**Calculated density of states near the Fermi level and change in volume per atom of point defects in crystals that contain zirconium**

Below are 11 point defects in crystals that contain zirconium with their density of states near the Fermi level and change in volume per atom. Each value was computed in the unnamed plane-wave code at the PBE level.

```
crystal      crystal structure                      defect  DOS within 0.4 eV of the Fermi level (states/eV per atom)  change in volume (%)
Zr2Hf2NbN5                 R3m   P-doped, cell of 40 atoms                                                       0.32                   2.6
Zr2Ta5C7                  R-3m   B-doped, cell of 42 atoms                                                       0.29                   0.4
ZrHfTiN3                  Imm2   O-doped, cell of 30 atoms                                                       0.40                   0.3
Zr2Hf4C3N3                  Cm                     8.33% B                                                       0.21                   0.5
Zr7HfN8                   C2/m  Bi-doped, cell of 32 atoms                                                       0.35                   2.4
ZrCoP2                  P4/nmm                      25% Hf                                                       0.62                  -0.4
Zr3HfIn6Au6              I-42m                    16.7% Sn                                                       0.58                   0.2
ZrTi2N3                 I4/mmm  Mo-doped, cell of 30 atoms                                                       0.41                   0.2
ZrSi2                     Fddd  Ni-doped, cell of 36 atoms                                                       0.46                   0.0
ZrHfTi2W8                 P3m1                    16.7% Nb                                                       0.58                   0.1
ZrTiN2                    R-3m   O-doped, cell of 32 atoms                                                       0.38                   0.2
```

Top of the range in change in volume per atom: P-doped Zr2Hf2NbN5, 2.6 %. Bottom: ZrCoP2 with 25% Hf, -0.4 %. A higher density of states near the Fermi level usually goes with a smaller change in volume per atom in this table. Compare P-doped Zr2Hf2NbN5 and Zr2Hf4C3N3 with 8.33% B. P-doped Zr2Hf2NbN5 has the higher density of states near the Fermi level, 0.32 states/eV per atom against 0.21 states/eV per atom. Its change in volume per atom, 2.6 %, is still larger than the 0.5 % of Zr2Hf4C3N3 with 8.33% B. Among the 6 crystals that contain nitrogen, the mean change in volume per atom is 1.0 %. Among the others it is 0.1 %.